VASP calculations with PBE gave the volume per atom and net spin moment per atom of the 9 crystals of space group R-3m set out in the table.

```
crystal,volume per atom (Å³),net moment per atom (μB)
Ti2V6C5,10.9,0.000
Fe2SO,11.7,0.001
ZnFe3Si6,13.9,0.022
VFe2Ni,11.5,0.708
Cr4MoN5,9.2,1.037
La2Mn5B2,14.5,1.149
Lu2Fe17C3,12.0,1.544
GdYAs2,25.2,1.744
MnPd,15.2,2.110
```

The volume per atom is largest for GdYAs2 (25.2 Å³) and smallest for Cr4MoN5 (9.2 Å³). Where the volume per atom is larger, the net spin moment per atom is mostly larger as well, though not in every case. Fe2SO goes against this: its volume per atom is larger than that of Cr4MoN5 (11.7 Å³ against 9.2 Å³), yet its net spin moment per atom is smaller (0.001 μB against 1.037 μB).

Expect the PBE densities to be slightly low, since the volumes usually come out slightly large.